**Calculated distance to the site's neighbours and gap between filled and empty levels of silver-doped crystals**

The table lists the distance to the site's neighbours and gap between filled and empty levels of 12 silver-doped crystals, calculated with PBEsol in the unnamed plane-wave code.

\begin{tabular}{lrrrr}
\hline
crystal & crystal structure & defect & mean distance to neighbours (Å) & gap between filled and empty levels (eV) \\
\hline
LiCl & rock salt & Ag-doped, cell of 54 atoms & 2.655 & 4.39 \\
NaF & rock salt & Ag-doped, cell of 32 atoms & 2.411 & 3.19 \\
CuBS2 & I-42d & Ag-doped, cell of 40 atoms & 2.398 & 1.64 \\
CuBSe2 & I-42d & Ag-doped, cell of 40 atoms & 2.508 & 1.38 \\
GaCuTe2 & I-42d & Ag-doped, cell of 40 atoms & 2.706 & 0.32 \\
MgCu2GeTe4 & I-42m & Ag-doped, cell of 40 atoms & 2.718 & 0.08 \\
In2S3 & R-3c & Ag-doped, cell of 40 atoms & 2.574 & 0.03 \\
Cu3N & ReO3 type & Ag-doped, cell of 32 atoms & 2.040 & 0.02 \\
BaNiO3 & P6\_3mc & Ag-doped, cell of 30 atoms & 2.078 & 0.00 \\
WO3 & P4/ncc & Ag-doped, cell of 32 atoms & 1.987 & 0.00 \\
Cd3Hg3Te4Se2 & P3m1 & Ag-doped, cell of 36 atoms & 2.677 & 0.00 \\
ZnCd2Te3 & Imm2 & Ag-doped, cell of 30 atoms & 2.725 & 0.00 \\
\hline
\end{tabular}

In this table, distance to the site's neighbours and gap between filled and empty levels show no clear relation.